# Volume per atom and effective hole mass computed for a set of crystals that contain scandium

This table holds the volume per atom and effective hole mass for 11 crystals that contain scandium. None of it is measured: the numbers were computed with PBE+D3(BJ), using VASP 6.6.1.

<table>
<tr><th>crystal</th><th>volume per atom (Å³)</th><th>hole mass (mₑ)</th></tr>
<tr><td>La3ScGa2Te9 (P31m)</td><td>35.739</td><td>0.6</td></tr>
<tr><td>Sc2I3Br3 (R3)</td><td>33.707</td><td>0.7</td></tr>
<tr><td>ScSb3Te5Se (Pm)</td><td>30.053</td><td>0.1</td></tr>
<tr><td>ScSb3Te4Se2 (Pm)</td><td>28.972</td><td>0.1</td></tr>
<tr><td>ScSb3Te2Se4 (R3m)</td><td>27.113</td><td>0.3</td></tr>
<tr><td>Sc2Bi2Te3S3 (Cm)</td><td>26.918</td><td>0.5</td></tr>
<tr><td>ScCl3 (R-3)</td><td>25.615</td><td>1.5</td></tr>
<tr><td>Sc2SbAsTe2Se4 (Pm)</td><td>25.161</td><td>0.2</td></tr>
<tr><td>ScBiS2O (P4/nmm)</td><td>19.790</td><td>0.2</td></tr>
<tr><td>ScHS2 (Cmc2_1)</td><td>18.885</td><td>0.5</td></tr>
<tr><td>Sc2H3Br3 (R32)</td><td>15.934</td><td>0.5</td></tr>
</table>

Plotting the effective hole mass against the volume per atom for this set gives no clear pattern. If we take only the 6 crystals that contain tellurium, the volume per atom averages 28.993 Å³. Over the remaining crystals it averages 22.786 Å³. Of all the entries, La3ScGa2Te9 has the largest volume per atom, at 35.739 Å³, and Sc2H3Br3 has the smallest, at 15.934 Å³.